Computed effective hole mass, maximum zone-centre phonon frequency without LO shift and effective electron mass in crystals of space group Imm2

I ran PBEsol calculations in the unnamed plane-wave code for 14 crystals of space group Imm2, and the table gives the resulting effective hole mass, maximum zone-centre phonon frequency without LO shift and effective electron mass.

```
crystal     hole mass (mₑ)  max. phonon at Γ, no LO shift (cm⁻¹)  electron mass (mₑ)
YScAl2O6              1.14                                 756.2               1.402
CsRbO2                1.78                                 833.0               0.598
BaHf2PbO6             1.16                                 806.3               0.406
LuYIn2O6              1.32                                 633.5               0.357
Al3Sb2As              0.19                                 341.6               0.346
Sr2Ca2As2O            0.31                                 405.9               0.254
Sr2Ca2Bi2O            0.18                                 324.6               0.198
Mg2ZnCd2S5            0.51                                 394.6               0.189
AlGa2SbP2             0.18                                 406.6               0.160
Ge3Sn3N8              0.75                                 811.8               0.126
ZnCdHgS3              0.21                                 296.4               0.083
Ga2In3P5              0.16                                 361.8               0.072
Al2In3As5             0.08                                 342.2               0.036
Cd4HgTe5              0.08                                 153.9               0.030
```

Of all the crystals in the table, CsRbO2 came out with the highest maximum zone-centre phonon frequency without LO shift, 833.0 cm⁻¹, while Cd4HgTe5 came out with the lowest maximum zone-centre phonon frequency without LO shift, 153.9 cm⁻¹. Crystals with a higher maximum zone-centre phonon frequency without LO shift mostly had a larger effective hole mass as well.

This did not hold for Ga2In3P5 compared with ZnCdHgS3. With a higher maximum zone-centre phonon frequency without LO shift of 361.8 cm⁻¹ against 296.4 cm⁻¹, Ga2In3P5 still had a smaller effective hole mass, 0.16 mₑ against 0.21 mₑ. For the 3 crystals that contain cadmium, the maximum zone-centre phonon frequency without LO shift averaged 281.6 cm⁻¹, compared with 547.6 cm⁻¹ for the remaining ones. Whether all of these crystals can be made was not something the calculations could show, and a few exist only on paper.